## Data on crystals of space group Cm that contain oxygen: density and volume per atom

Each of the 8 crystals of space group Cm that contain oxygen below appears with its density and volume per atom, computed with LDA in Quantum ESPRESSO.

```
crystal	density (g/cm³)	volume per atom (Å³)
Sc2TiSiO7	3.540	11.85
Mg2Ti3SnO10	4.269	11.45
TiNbO4	4.646	12.20
Mg2TiSn3O10	5.157	12.33
Al2GaInO6	5.504	10.09
SiPbO3	6.802	13.83
SiGePb2O6	7.278	13.94
PbGeO3	7.613	14.30
```

At 7.613 g/cm³, the density of PbGeO3 is the highest in the table, while Sc2TiSiO7 has the lowest, 3.540 g/cm³. On the whole, the volume per atom follows the density, with a higher density usually accompanied by a larger volume per atom. This does not hold for Al2GaInO6 and Sc2TiSiO7. The density of Al2GaInO6 is higher (5.504 g/cm³ against 3.540 g/cm³), while its volume per atom is smaller (10.09 Å³ against 11.85 Å³). Dividing the mean atomic mass in u by the volume per atom in Å³ and multiplying by 1.6605 yields the density in g/cm³. The 3 crystals that contain lead have a mean density of 7.231 g/cm³, while the others average 4.623 g/cm³.